## Calculated mean nearest-neighbour distance and density of crystals of two elements

The following table contains calculated values of the mean nearest-neighbour distance and density for 7 crystals of two elements. The calculations were performed in the unnamed code with HSEsol.

```
crystal  structure  mean nearest-neighbour distance (Å)  density (g/cm³)
AlAu        P4/nmm                                2.574            11.45
IrRu         P-3m1                                2.621            18.21
PdRu         P-3m1                                2.625            12.59
CdSe      wurtzite                                2.626             5.69
RuMo         P-3m1                                2.643            11.53
ZnAu        P4/nmm                                2.645            13.88
AuSn     rock salt                                2.817            11.72
```

The mean nearest-neighbour distance and the density of these crystals do not appear to be related in any clear way. Despite closely similar values of mean nearest-neighbour distance (2.621 Å for IrRu, 2.626 Å for CdSe), the density is 18.21 g/cm³ for IrRu and 5.69 g/cm³ for CdSe.